For 13 films that contain selenium, the table gives the electron affinity and minimum direct gap calculated with PBEsol in GPAW 26.7.0. r2SCAN was used beforehand to relax the crystal structures.

| crystal | crystal structure | film | electron affinity (eV) | minimum direct gap (eV) |
|---|---|---|---|---|
| MgCd2Te2Se(010) | Cm | 4.5 Å | 3.31 | 2.447 |
| NaInSe2(11-20) | R-3m | 4.0 Å | 3.37 | 2.243 |
| BiSeI(010) | Pnma | 4.2 Å | 3.70 | 2.068 |
| ZnBeCdSe3(11-20) | P3m1 | 5.9 Å | 3.76 | 2.059 |
| Cd4TeSeS2(010) | Cm | 6.4 Å | 4.02 | 1.762 |
| ZnSe(10-10) | wurtzite | 10.4 Å | 4.01 | 1.699 |
| Cd3TeSe2(10-10) | P6_3mc | 3.8 Å | 3.67 | 1.687 |
| ZnIn2Se4(101) | I-42m | 5.1 Å | 4.73 | 1.634 |
| BeCd4Te3Se2(010) | Cm | 8.6 Å | 3.93 | 1.615 |
| Cd3SeS2(100) | Imm2 | 10.4 Å | 4.47 | 1.434 |
| Mg5Te3Se2(100) | C2/m | 13.7 Å | 4.14 | 1.176 |
| MgPb2Te2Se(110) | I4mm | 9.4 Å | 3.91 | 1.001 |
| BiAsSe(110) | Pnma | 3.5 Å | 4.36 | 0.437 |

Of all entries, MgCd2Te2Se(010) has the largest minimum direct gap, at 2.447 eV, and BiAsSe(110) the smallest, at 0.437 eV. Electron affinity and minimum direct gap tend to move in opposite directions here: a larger minimum direct gap mostly comes with a smaller electron affinity. Against the tendency, ZnIn2Se4(101) has a larger minimum direct gap than MgPb2Te2Se(110) (1.634 eV against 1.001 eV) and still an electron affinity that is larger, 4.73 eV against 3.91 eV.